Crystals of space group P2/m that contain oxygen compared by Poisson's ratio and formation energy

For 11 crystals of space group P2/m that contain oxygen, Poisson's ratio and formation energy were calculated with MACE-MPA-0, using MACE. The results are collected below.

```
crystal     Poisson's ratio  formation energy (eV/atom)
GaInAg2O4            0.3379                     -1.2544
KYSO                 0.2176                     -2.2571
Zr2HfNbO8            0.3320                     -3.2545
IrRu3O8              0.3530                     -1.1163
Li2GaInO4            0.2672                     -1.9380
SrZrNbPbO6           0.3185                     -2.7229
SiGe3O8              0.2310                     -2.0192
GaCd4AgO6            0.3851                     -1.0954
HfCd4SiO8            0.3489                     -1.9772
HfZn4SnO8            0.3333                     -2.0255
ScIn3Cu4O8           0.3682                     -1.5721
```

For most crystals, the higher the Poisson's ratio, the higher the formation energy. Compare Zr2HfNbO8 and SiGe3O8. With 0.3320, the Poisson's ratio of Zr2HfNbO8 is higher than the 0.2310 of SiGe3O8, yet its formation energy, -3.2545 eV/atom, is lower than -2.0192 eV/atom.

HfZn4SnO8 and Li2GaInO4 also run against the trend. The Poisson's ratio of HfZn4SnO8 is higher (0.3333 against 0.2672), but the formation energy of HfZn4SnO8, -2.0255 eV/atom, is lower than the -1.9380 eV/atom found for Li2GaInO4. The highest Poisson's ratio belongs to GaCd4AgO6 with 0.3851, the lowest Poisson's ratio to KYSO with 0.2176.

Not every crystal here is known to exist outside calculations, and this kind of calculation does not show which ones can be made.